For 8 copper-doped crystals we collect here the substitution energy, change in volume per atom, distance to the site's neighbours and maximum atomic spin moment, obtained from calculations with PBEsol in GPAW.

```
crystal,crystal structure,defect,substitution energy (eV),change in volume (%),mean distance to neighbours (Å),max. spin moment of an atom (μB)
Ca2Br3Cl,Pm,"Cu-doped, cell of 24 atoms",6.030,-3.78,2.5956,0.5
Fe2As,P4/nmm,"Cu-doped, cell of 24 atoms",0.737,-0.74,2.5233,2.1
PbF2,Immm,"Cu-doped, +1.6% biaxial strain in the (110) plane, cell of 24 atoms",3.521,-2.08,2.4580,0.7
MnGaCo2,Heusler,"Cu-doped, cell of 32 atoms",0.876,0.17,2.4475,2.6
Cd2HgF6,P-3m1,"Cu-doped, cell of 36 atoms",2.827,-0.16,2.2957,0.7
SiS2,I-42d,"Cu-doped, cell of 24 atoms",3.873,-1.31,2.2124,0.1
ZnGeO3,R-3,"Cu-doped, cell of 40 atoms",2.516,-0.11,2.0191,0.6
Zn2Co3O8,P6_3mc,"Cu-doped, cell of 26 atoms",2.084,-0.48,1.9139,0.7
```

- The change in volume per atom spans a range from −3.78 % for Cu-doped Ca2Br3Cl to 0.17 % for Cu-doped MnGaCo2.
- On the whole, the substitution energy is lower in crystals whose change in volume per atom is larger, although not in every case.
- One exception is Cu-doped ZnGeO3: its change in volume per atom of −0.11 % is larger than that of Cu-doped Fe2As (−0.74 %), but its substitution energy, 2.516 eV, is higher than the 0.737 eV of Cu-doped Fe2As.

Defect energies are for neutral defects, with atoms exchanged with the pure elements.